This table holds the mean nearest-neighbour distance and effective electron mass that I calculated for 9 crystals of two elements. The calculations were done with PBE+D3 in CP2K. The mean atomic mass is not a result of the calculations. It follows directly from the formula.

```
crystal     structure  mean nearest-neighbour distance (Å)  electron mass (mₑ)  mean atomic mass (u)
BN           wurtzite                               1.5638                 0.4                  12.4
CO2              Fddd                               1.3823                 0.6                  14.7
Na2O     antifluorite                               2.3856                 0.3                  20.7
CaF2         fluorite                               2.3852                 0.5                  26.0
KBr         rock salt                               3.3566                 0.4                  59.5
SnS2        CdI2 type                               2.6141                 0.4                  60.9
CdS          wurtzite                               2.5517                 0.1                  72.2
BaO         rock salt                               2.7822                 0.5                  76.7
AuBr         P4_2/ncm                               2.5093                 0.6                 138.4
```

Crystals with a higher mean atomic mass mostly have a larger mean nearest-neighbour distance as well. AuBr and KBr are an exception. AuBr has the higher mean atomic mass (138.4 u against 59.5 u). Yet its mean nearest-neighbour distance is smaller, at 2.5093 Å against 3.3566 Å. Of all the crystals, KBr has the largest mean nearest-neighbour distance, at 3.3566 Å, and CO2 has the smallest, at 1.3823 Å.